Table of calculated minimum direct gap, lattice parameter c and formation energy: crystals of space group P3m1 that contain hydrogen

This memo collects calculated minimum direct gap, lattice parameter c and formation energy for 7 crystals of space group P3m1 that contain hydrogen. The calculations were run with r2SCAN in GPAW.

```
crystal	minimum direct gap (eV)	c (Å)	formation energy (eV/atom)
BaGaGeH	0.511	5.272	-0.59
BaAlGeH	1.447	5.274	-0.62
SrGaSiH	1.512	5.000	-0.50
SrAlGeH	1.558	4.997	-0.61
CaGaSiH	1.601	4.775	-0.44
KMgBiH6	3.287	4.332	0.09
CsMgBiH6	3.429	4.636	0.08
```

The highest formation energy in the table belongs to KMgBiH6 (0.09 eV/atom), and the lowest belongs to BaAlGeH (-0.62 eV/atom). The formation energy and the lattice parameter c mostly move in opposite directions. A crystal with a higher formation energy usually has a smaller lattice parameter c.

Comparing BaGaGeH with SrAlGeH shows an exception. The formation energy of BaGaGeH is higher (-0.59 eV/atom against -0.61 eV/atom), while its lattice parameter c is larger (5.272 Å against 4.997 Å). Taking the 3 crystals that contain germanium as one group, their mean formation energy is -0.61 eV/atom. The remaining crystals have a mean of -0.19 eV/atom.